For 17 crystals that contain lead, the formation energy, volume per atom and band gap were calculated with PBEsol using the unnamed code. The results are collected in the following table.

| crystal | structure | formation energy (eV/atom) | volume per atom (Å³) | band gap (eV) |
|---|---|---|---|---|
| Pb4TeSO10 | Cm | −1.23 | 16.6 | 1.44 |
| ZrSnPb2O6 | Pmm2 | −2.00 | 14.1 | 2.68 |
| SiPbO4 | F-43m | −1.51 | 24.2 | 0.99 |
| Ba2CaTi4PbO12 | Fmm2 | −3.00 | 12.3 | 2.24 |
| ThPbI5Br | Cc | −1.23 | 42.6 | 2.32 |
| ThPbI2Br4 | Cc | −1.42 | 38.8 | 2.75 |
| TiPbS3 | cubic perovskite | −0.83 | 20.8 | 0.00 |
| BaPb3 | R-3m | −0.43 | 32.5 | 0.00 |
| Pb6Te3SeS2 | Pmmm | −0.39 | 30.2 | 0.00 |
| BaPb5 | P6/mmm | −0.28 | 31.9 | 0.00 |
| Sn3Pb | I-42d | 0.02 | 28.1 | 0.00 |
| ThPbBr6 | P-31c | −1.54 | 36.0 | 3.07 |
| BaTi2PbS6 | P4/mmm | −1.28 | 21.1 | 0.00 |
| Pb2TeSe | C2/m | −0.44 | 30.9 | 0.39 |
| Th2Pb2IBr11 | P1 | −1.51 | 36.7 | 2.95 |
| Pb2SO5 | C2/m | −1.45 | 15.6 | 3.11 |
| SnPb3 | I-42d | 0.09 | 30.2 | 0.00 |

Although the formation energy is almost identical for SiPbO4 and ThPbBr6, at −1.51 eV/atom and −1.54 eV/atom, their band gap differs markedly: 0.99 eV against 3.07 eV. A higher formation energy generally goes together with a smaller band gap in this table. The tendency does not hold for Pb2SO5 and Ba2CaTi4PbO12. Although the formation energy of Pb2SO5 is higher (−1.45 eV/atom, compared with −3.00 eV/atom), its band gap of 3.11 eV is larger than the 2.24 eV of Ba2CaTi4PbO12. Of the crystals in the table, 4 contain bromine. Their mean band gap is 2.77 eV, while that of the other crystals is 0.83 eV.